For 10 crystals that contain zinc, the table gives the density and volume per atom as calculated with PET-OMAD-S+D3(BJ). The calculations were run in UPET. The mean atomic mass follows from the formula of each crystal, so it is known before any calculation is run.

```
crystal	density (g/cm³)	mean atomic mass (u)	volume per atom (Å³)
MgZnSi2N4 (P2_1)	4.1	25.24	10.26
Zn2PBr (R3m)	4.6	60.41	21.96
Zn2SeS (P-4m2)	5.0	60.45	20.12
ZnIn2Se4 (I-42m)	5.7	87.27	25.34
ZnCdSe2 (Cm)	5.7	83.93	24.33
ZnIn2SnSb4 (I-42m)	5.9	112.60	31.55
Zn5PbTe3Se3 (P3m1)	6.1	96.15	26.15
BaSrZnMoO6 (R-3m)	6.4	48.23	12.49
ZnHgSe2 (P6_3mc)	7.2	105.98	24.59
MgZnW2O8 (P2)	7.5	48.78	10.76
```

Across most of the table, the crystals with a higher mean atomic mass are also the ones with a larger volume per atom. This does not hold for Zn2SeS and Zn2PBr. Although Zn2SeS has the higher mean atomic mass of the two (60.45 u against 60.41 u), its volume per atom is smaller, at 20.12 Å³ against 21.96 Å³. Looking at the volume per atom column, ZnIn2SnSb4 comes out on top with 31.55 Å³ and MgZnSi2N4 at the bottom with 10.26 Å³. The 5 crystals that contain selenium have a mean volume per atom of 24.11 Å³, against 17.40 Å³ for the rest.